Calculated mean nearest-neighbour distance and density of states near the Fermi level for films that contain molybdenum

Each of the 9 films that contain molybdenum in the table was calculated with PBE in Quantum ESPRESSO 7.5, and the table gives the resulting mean nearest-neighbour distance and density of states near the Fermi level.

| crystal | crystal structure | film | mean nearest-neighbour distance (Å) | DOS within 0.2 eV of the Fermi level (states/eV per atom) |
|---|---|---|---|---|
| NbMo(010) | Cmmm | 13.8 Å | 2.7500 | 0.8 |
| TaMo4(010) | Fmmm | 9.1 Å | 2.7011 | 0.9 |
| W3Mo2(100) | C2/m | 19.5 Å | 2.6759 | 0.7 |
| PtMo(100) | Pmma | 4.5 Å | 2.6194 | 1.3 |
| MoSi(001) | P2_13 | 9.8 Å | 2.5007 | 0.7 |
| NiMoSi(110) | half-Heusler | 5.9 Å | 2.3294 | 0.8 |
| Nb2MoCN2(11-20) | P-6m2 | 8.9 Å | 2.1260 | 0.5 |
| HfMoN2(11-20) | P-6m2 | 8.9 Å | 2.1231 | 0.5 |
| ZrMoN2(11-20) | P-6m2 | 4.5 Å | 2.0548 | 0.6 |

Averaged over the 3 crystals that contain nitrogen, the density of states near the Fermi level is 0.5 states/eV per atom, while the remaining crystals average 0.9 states/eV per atom. In most pairs of crystals, the one with the higher density of states near the Fermi level also has the larger mean nearest-neighbour distance. The comparison of PtMo(100) with NbMo(010) runs against the tendency: the density of states near the Fermi level of PtMo(100) is higher (1.3 states/eV per atom against 0.8 states/eV per atom), whereas its mean nearest-neighbour distance is smaller (2.6194 Å against 2.7500 Å). The comparison of NiMoSi(110) with W3Mo2(100) also runs against the tendency. The density of states near the Fermi level of NiMoSi(110) is higher (0.8 states/eV per atom versus 0.7 states/eV per atom), but its mean nearest-neighbour distance is smaller (2.3294 Å versus 2.6759 Å).